**The minimum direct gap and electron affinity of single layers that contain chlorine**

Calculations with PBE, carried out in GPAW, give the minimum direct gap and electron affinity of the 9 single layers that contain chlorine listed below.

| crystal | minimum direct gap (eV) | electron affinity (eV) |
|---|---|---|
| CdCl2 | 3.906 | 4.1 |
| HgSnCl4 | 2.300 | 4.9 |
| Zn2Br3Cl | 3.577 | 3.5 |
| Hg2Br3Cl | 2.960 | 4.4 |
| Cd2Br3Cl | 3.281 | 4.0 |
| MgBeCl4 | 5.868 | 2.1 |
| AuCl | 2.242 | 3.6 |
| MgZnCl4 | 4.583 | 3.4 |
| AlCl3 | 5.492 | 2.5 |

Of all the entries, HgSnCl4 reaches the largest electron affinity and MgBeCl4 the smallest electron affinity, at 4.9 eV and 2.1 eV respectively. In most cases, a crystal with a larger minimum direct gap has a smaller electron affinity. Compared with AuCl, CdCl2 has the larger minimum direct gap (3.906 eV against 2.242 eV). Even so, its electron affinity is larger: 4.1 eV against 3.6 eV.